In the table that follows, each of 10 crystals of space group P-31m that contain tin is listed with its density, formation energy, lattice parameter c and mean nearest-neighbour distance, as calculated in VASP with PBEsol.

| crystal | density (g/cm³) | formation energy (eV/atom) | c (Å) | mean nearest-neighbour distance (Å) |
|---|---|---|---|---|
| AuPdSn2 | 10.727 | -0.382 | 5.586 | 2.770 |
| NiAuSn2 | 10.490 | -0.215 | 5.242 | 2.648 |
| CuAuSn2 | 10.091 | -0.140 | 5.240 | 2.684 |
| Zr10AlSnPb6 | 9.643 | -0.440 | 5.917 | 2.902 |
| Zr10Sn7 | 7.729 | -0.660 | 5.870 | 2.882 |
| Zr10AlGaSn6 | 7.609 | -0.711 | 5.833 | 2.847 |
| ThSn2O6 | 7.517 | -2.441 | 5.003 | 2.106 |
| La10Sn6ICl | 6.856 | -1.011 | 6.866 | 3.221 |
| SnSb2O6 | 5.930 | -1.471 | 5.217 | 2.066 |
| CdSn2Cl6 | 3.776 | -1.011 | 5.979 | 2.680 |

There is a general tendency for the mean nearest-neighbour distance to be larger in crystals whose lattice parameter c is larger, even if not every pair follows it. One exception is CdSn2Cl6 compared with Zr10AlGaSn6. Its lattice parameter c of 5.979 Å exceeds the 5.833 Å of Zr10AlGaSn6, while its mean nearest-neighbour distance of 2.680 Å is smaller than the 2.847 Å of Zr10AlGaSn6. The lattice parameter c ranges from 5.003 Å for ThSn2O6 up to 6.866 Å for La10Sn6ICl. The crystals CuAuSn2 and SnSb2O6 have nearly the same lattice parameter c, 5.240 Å and 5.217 Å, yet their mean nearest-neighbour distance differs clearly: 2.684 Å against 2.066 Å.